**Calculated mean nearest-neighbour distance, minimum direct gap and formation energy, crystals of three elements**

Below: mean nearest-neighbour distance, minimum direct gap and formation energy for 7 crystals of three elements, as calculated with PBE in the unnamed plane-wave code.

| crystal | mean nearest-neighbour distance (Å) | minimum direct gap (eV) | formation energy (eV/atom) |
|---|---|---|---|
| MgWO4 (P2/c) | 1.89 | 3.4 | -2.44 |
| MgHfO3 (Cm) | 2.05 | 3.7 | -3.06 |
| TlAu7O4 (C2/m) | 2.10 | 0.7 | -0.03 |
| ZrHfO4 (Pmmn) | 2.07 | 4.2 | -3.40 |
| CeSeO (half-Heusler) | 2.74 | 1.0 | -1.84 |
| Cd3SeS2 (P3m1) | 2.59 | 0.6 | -0.64 |
| SrWO4 (I4_1/amd) | 1.92 | 4.5 | -2.67 |

- In most cases, a crystal with a larger minimum direct gap showed a lower formation energy.
- One case ran the other way: TlAu7O4, with the larger minimum direct gap (0.7 eV against 0.6 eV for Cd3SeS2), had a formation energy of -0.03 eV/atom, higher than the -0.64 eV/atom of Cd3SeS2.
- The highest formation energy in the table was found for TlAu7O4, at -0.03 eV/atom. The lowest formation energy was that of ZrHfO4, at -3.40 eV/atom.